# Table of calculated mean nearest-neighbour distances: crystals that contain zinc

The table lists the mean nearest-neighbour distances of 11 crystals that contain zinc, calculated with MACE-MPA-0+D3(BJ) in MACE 0.3.16. The mean atomic mass in the table follows from the formula and is not a calculated result.

```
crystal       structure  mean atomic mass (u)  mean nearest-neighbour distance (Å)
MgZnCdSe3          P3m1                    73                                2.528
MgZnCd2O4          P3m1                    47                                2.051
MgZnO2               Pm                    30                                1.975
Mg3ZnSe4           P3m1                    57                                2.527
Mg2ZnHgTe2S2         Cm                    79                                2.519
Na2ZnSnO4            P1                    37                                2.147
MgZn5O6            P31m                    37                                1.982
HfZnAl2N4            Pm                    44                                1.920
ZnCd2Te2S          P3m1                    96                                2.639
Zn2SiO4           I-42d                    32                                1.745
ZnCd4TeSe4          R3m                    96                                2.620
```

Zn2SiO4 marks the lower end of the mean nearest-neighbour distance values with 1.745 Å, and ZnCd2Te2S the upper end with 2.639 Å. Ranking the crystals by mean atomic mass and by mean nearest-neighbour distance gives broadly similar orders, with a higher mean atomic mass usually meaning a larger mean nearest-neighbour distance. HfZnAl2N4 departs from this tendency: its mean atomic mass is higher than that of Na2ZnSnO4 (44 u against 37 u), yet its mean nearest-neighbour distance is smaller (1.920 Å against 2.147 Å).